Calculated values of ionisation energy and maximum atomic spin moment for 15 films that contain oxygen are collected in the table. The calculations used PBE in the unnamed plane-wave code.

| crystal | crystal structure | film | ionisation energy (eV) | max. spin moment of an atom (μB) |
|---|---|---|---|---|
| Zn4NiO5(10-10) | – | 14 Å, Ni at the surface | 5.435 | 1.4 |
| HfVO4(110) | I4_1md | 7.1 Å | 4.750 | 1.3 |
| MgCuO3(0001) | R-3 | 9.1 Å | 7.377 | 0.7 |
| MnMoO4(001) | P2/c | 5.0 Å | 5.851 | 3.8 |
| FeSiO3(001) | C2/c | 5.0 Å | 5.178 | 3.4 |
| MgCoO2(100) | Pmn2_1 | 8.2 Å | 3.736 | 2.4 |
| EuGdO2(11-20) | R3m | 7.7 Å | 2.558 | 6.7 |
| VMnO4(100) | Pmn2_1 | 4.3 Å | 6.060 | 3.0 |
| Sr2NiMoO6(100) | I4/m | 11.1 Å | 4.939 | 1.5 |
| Fe2TeO6(001) | P4_2/mnm | 17.9 Å | 5.514 | 3.7 |
| YTiO3(100) | Pnma | 5.7 Å | 3.316 | 0.4 |
| MgZn3CdCuO6(10-10) | – | 10 Å, Cu at the surface | 5.838 | 0.5 |
| Na2CoRuO4(010) | C2/m | 6.1 Å | 3.418 | 2.4 |
| Mg3Zn4Co2O9(010) | – | 15 Å, Co at the surface | 5.027 | 2.2 |
| Li2CrO3(010) | Cc | 4.2 Å | 3.171 | 1.4 |

EuGdO2(11-20) shows the largest maximum atomic spin moment here (6.7 μB), YTiO3(100) the smallest (0.4 μB). The ionisation energy does not follow the maximum atomic spin moment in any clear way across these crystals.